Table of distance to the site's neighbours and change in volume per atom for phosphorus-doped crystals that contain sulfur

The table listed the distance to the site's neighbours and change in volume per atom of 10 phosphorus-doped crystals that contain sulfur, calculated with SevenNet-0 in SevenNet.

| crystal | crystal structure | defect | mean distance to neighbours (Å) | change in volume (%) |
|---|---|---|---|---|
| MgCdS2 | P3m1 | P-doped, cell of 36 atoms | 2.4956 | 0.5 |
| Cd4TeS3 | P-43m | P-doped, cell of 32 atoms | 2.5197 | 0.5 |
| In2CdS4 | spinel | P-doped, cell of 28 atoms | 2.5668 | 0.2 |
| CsHSO4 | P2_1/c | P-doped, cell of 28 atoms | 2.0997 | 6.3 |
| Sr4Se3S | R-3m | P-doped, cell of 32 atoms | 3.0667 | 0.7 |
| MnS | R-3m | P-doped, cell of 28 atoms | 2.4609 | −1.2 |
| Cu3AsS4 | P-43m | P-doped, cell of 32 atoms | 2.2413 | −0.2 |
| Zn3SeS2 | P3m1 | P-doped, cell of 24 atoms | 2.3265 | 0.3 |
| HgS | zinc blende | P-doped, cell of 32 atoms | 2.4771 | 0.0 |
| PtS | P4_2/mmc | P-doped, −0.75% biaxial strain in the (001) plane, cell of 32 atoms | 2.2934 | 0.2 |

In these data, the distance to the site's neighbours did not follow the change in volume per atom in any recognisable way. No crystal in the table exceeded P-doped CsHSO4 in change in volume per atom, which came to 6.3 %, and none fell below P-doped MnS, at −1.2 %.